**Table of maximum atomic spin moment and gap between filled and empty levels for nitrogen-doped crystals**

For 7 nitrogen-doped crystals, the table gives the maximum atomic spin moment and gap between filled and empty levels as calculated with PBE in Quantum ESPRESSO 7.5.

| crystal | crystal structure | defect | max. spin moment of an atom (μB) | gap between filled and empty levels (eV) |
|---|---|---|---|---|
| TiO2 | Pnnm | N-doped, −1.5% biaxial strain in the (100) plane, cell of 48 atoms | 0.56 | 0.81 |
| GaIn3O6 | R3 | N-doped, cell of 40 atoms | 0.60 | 0.65 |
| TaNbO5 | Pmn2_1 | N-doped, cell of 28 atoms | 0.53 | 0.02 |
| InGaZnO4 | R3m | N-doped, cell of 28 atoms | 0.44 | 0.00 |
| MgO | rock salt | N-doped, cell of 54 atoms | 0.54 | 0.00 |
| MgZn2O3 | P6_3mc | N-doped, cell of 36 atoms | 0.48 | 0.00 |
| MgAl2O4 | R3m | N-doped, cell of 28 atoms | 0.55 | 0.00 |

As a tendency, the gap between filled and empty levels is larger in those crystals whose maximum atomic spin moment is larger. N-doped MgAl2O4 and N-doped TaNbO5 depart from this pattern. The maximum atomic spin moment is larger for N-doped MgAl2O4 (0.55 μB) than for N-doped TaNbO5 (0.53 μB), yet the gap between filled and empty levels of N-doped MgAl2O4, at 0.00 eV, is smaller than the 0.02 eV found for N-doped TaNbO5. With 0.60 μB, N-doped GaIn3O6 has the largest maximum atomic spin moment of all, while the maximum atomic spin moment of N-doped InGaZnO4, 0.44 μB, is the smallest in the table.